This table covers 7 crystals of space group P-3m1 that contain iodine. For each of them it gives the lattice parameter c, formation energy and band gap. The values come from r2SCAN calculations run in GPAW 26.7.0.

| crystal | c (Å) | formation energy (eV/atom) | band gap (eV) |
|---|---|---|---|
| CsKI2 | 9.0793 | -1.85 | 4.4 |
| Y3C2I | 10.4020 | -0.91 | 0.6 |
| CsInI2 | 8.8361 | -1.24 | 2.6 |
| CsLiI2 | 8.6444 | -1.62 | 4.0 |
| Lu3C2I | 10.1022 | -0.91 | 0.7 |
| CsNaI2 | 8.7810 | -1.71 | 4.2 |
| Sc3C2I | 9.6329 | -0.93 | 0.6 |

Y3C2I has the largest lattice parameter c of the table, 10.4020 Å. CsLiI2 has the smallest, 8.6444 Å. The formation energy and the lattice parameter c tend to rise together. This holds for most, though not necessarily all, entries.

Compare CsLiI2 with CsKI2. CsLiI2 has the higher formation energy of the two, -1.62 eV/atom against -1.85 eV/atom. Its lattice parameter c is still smaller, 8.6444 Å against 9.0793 Å. This pair is an exception. The lattice parameter c increases at every step of the series CsLiI2 8.6444 Å, CsNaI2 8.7810 Å, CsKI2 9.0793 Å. Only one element is replaced, each time by the next one down its group. The 3 crystals that contain carbon have a mean lattice parameter c of 10.0457 Å. The others have a mean of 8.8352 Å.